**Point defects in crystals that contain nitrogen and their outward shift of the neighbours and maximum gap near the Fermi level**

This table lists outward shift of the neighbours and maximum gap near the Fermi level for 8 point defects in crystals that contain nitrogen, all calculated with PBEsol in VASP 6.6.1.

```
crystal    crystal structure                                               defect  mean outward shift of neighbours (Å)  max. gap near the Fermi level (eV)
SiGe5N8                   Pm    Si-on-Ge antisite (site 5 of 5), cell of 28 atoms                                  -0.1                                 2.6
Al2GaInN4                 Cm                  Al-on-Ga antisite, cell of 32 atoms                                   0.0                                 1.8
AlBN2                    R3m                         Al vacancy, cell of 27 atoms                                   0.0                                 2.4
BeSiN2                Pna2_1            N vacancy (site 2 of 2), cell of 31 atoms                                   0.0                                 2.9
Sc3AlN4                 R-3m  N vacancy (next to 3 Al and 3 Sc), cell of 31 atoms                                   0.1                                 0.3
ScAlInN3                P3m1                  In-on-Al antisite, cell of 24 atoms                                   0.1                                 1.6
Mg2SiSnN4                I-4    Sn-on-Mg antisite (site 1 of 2), cell of 32 atoms                                   0.1                                 1.5
B5P4N                     Cm            B vacancy (site 3 of 5), cell of 29 atoms                                   0.2                                 0.8
```

Crystals with a larger outward shift of the neighbours mostly have a smaller maximum gap near the Fermi level. It doesn't hold for the N vacancy in BeSiN2 compared with the Si-on-Ge antisite in SiGe5N8. Its outward shift of the neighbours is larger (0.0 Å against -0.1 Å), yet its maximum gap near the Fermi level, at 2.9 eV, is larger than that of the Si-on-Ge antisite in SiGe5N8, at 2.6 eV. Of the crystals listed, 3 contain silicon. Their maximum gap near the Fermi level averages 2.3 eV, against 1.4 eV for the remaining ones.